Listed below are 10 crystals that contain silicon together with their effective hole mass and volume per atom, as calculated with OFR2 in VASP 6.6.1.

| crystal | structure | hole mass (mₑ) | volume per atom (Å³) |
|---|---|---|---|
| CdSiP2 | I-42d | 0.29 | 21.046 |
| Cu2HgSiS4 | I-42m | 0.37 | 18.959 |
| Be2SiGeAs2P2 | P1 | 0.27 | 18.057 |
| Be2SiGeP4 | I-4 | 0.29 | 16.963 |
| Nb4Co4Si3Ge | P-43m | 0.57 | 14.600 |
| NbCoSi | half-Heusler | 0.56 | 14.470 |
| Hf2SiGeO8 | I-4m2 | 2.72 | 11.093 |
| HfSiO4 | I4_1/amd | 2.35 | 10.684 |
| HfZn2SiO6 | R3 | 2.87 | 9.919 |
| Zn2SiSnO6 | R3 | 2.37 | 9.861 |

There is a general tendency for the volume per atom to be smaller where the effective hole mass is larger. The tendency breaks down for CdSiP2 and Be2SiGeAs2P2: CdSiP2 has the larger effective hole mass of the two (0.29 mₑ against 0.27 mₑ), yet its volume per atom (21.046 Å³) is larger than that of Be2SiGeAs2P2 (18.057 Å³). In this set, no crystal exceeds HfZn2SiO6 in effective hole mass (2.87 mₑ), and none falls below Be2SiGeAs2P2 (0.27 mₑ).